**Results for crystals of space group Amm2 that contain boron: density, maximum atomic spin moment and volume per atom**

For 12 crystals of space group Amm2 that contain boron, we calculated the density, maximum atomic spin moment and volume per atom with PBE, using VASP. The results are collected in the table below. The mean atomic mass needs no calculation beyond the formula of each crystal. Calculations with PBE usually give slightly larger volumes than measurements, so the densities come out slightly too low. These results say nothing about whether every crystal here can be made. Some are known only from calculations.

```
crystal     density (g/cm³)  max. spin moment of an atom (μB)  mean atomic mass (u)  volume per atom (Å³)
FePtB2                 11.9                              1.36                  68.1                 9.477
Fe3Ni2IrB6              8.9                              1.20                  45.2                 8.430
FePdB2                  8.2                              1.53                  46.0                 9.315
Co3Ni5B4                8.1                              0.63                  42.8                 8.731
Fe3Co5B4                7.9                              2.18                  42.1                 8.817
FeCoB                   7.9                              2.17                  41.9                 8.845
FeNiB                   7.8                              1.90                  41.8                 8.899
Fe3CoNi2B6              7.1                              1.04                  34.1                 7.943
Fe5CoB6                 7.0                              1.46                  33.6                 7.960
MnCoB2                  7.0                              1.64                  33.9                 8.063
MnFe3Ni2B6              6.9                              2.00                  33.7                 8.112
MnFeB2                  6.7                              1.80                  33.1                 8.180
```

On the whole, the mean atomic mass rises with the volume per atom. One exception is given by FeNiB and Fe3Ni2IrB6: the volume per atom is larger for FeNiB (8.899 Å³) than for Fe3Ni2IrB6 (8.430 Å³), while the mean atomic mass is lower for FeNiB (41.8 u) than for Fe3Ni2IrB6 (45.2 u). The volume per atom is largest for FePtB2 (9.477 Å³) and smallest for Fe3CoNi2B6 (7.943 Å³). Of the crystals listed, 3 contain manganese. Their volume per atom averages 8.118 Å³, against 8.713 Å³ for the remaining ones.